For 11 crystals of space group Amm2 that contain sulfur, the table gives the shear modulus, transverse speed of sound and lattice parameter c as calculated in LAMMPS at the Stillinger-Weber level.

| crystal | shear modulus (GPa) | transverse speed of sound (km/s) | c (Å) |
|---|---|---|---|
| Cd4Te2SeS | 25.4 | 2.1 | 12.546 |
| ZnCd3Te3S | 22.2 | 2.0 | 12.466 |
| Hg4TeSe2S | 18.0 | 1.5 | 12.243 |
| Cd3HgTeSeS2 | 27.5 | 2.1 | 12.206 |
| CdHg3TeSeS2 | 21.5 | 1.7 | 12.204 |
| Cd2Hg2TeSeS2 | 24.7 | 1.9 | 12.192 |
| Zn2CdHg5Se4S4 | 25.7 | 1.9 | 11.794 |
| ZnCd3Se3S | 33.4 | 2.5 | 11.778 |
| Zn4Te2SeS | 32.9 | 2.5 | 11.773 |
| ZnCd2HgS4 | 32.8 | 2.5 | 11.418 |
| Zn3CdSeS3 | 36.4 | 2.8 | 11.230 |

Crystals with a larger lattice parameter c mostly have a lower shear modulus. Cd4Te2SeS and CdHg3TeSeS2 go against this tendency. Cd4Te2SeS has the larger lattice parameter c (12.546 Å against 12.204 Å), yet its shear modulus is higher: 25.4 GPa against 21.5 GPa. Similar lattice parameters c do not guarantee similar shear moduli: Zn2CdHg5Se4S4 has 11.794 Å and 25.7 GPa, ZnCd3Se3S has 11.778 Å and 33.4 GPa. The mean lattice parameter c is 12.233 Å among the 7 crystals that contain tellurium and 11.555 Å among the rest.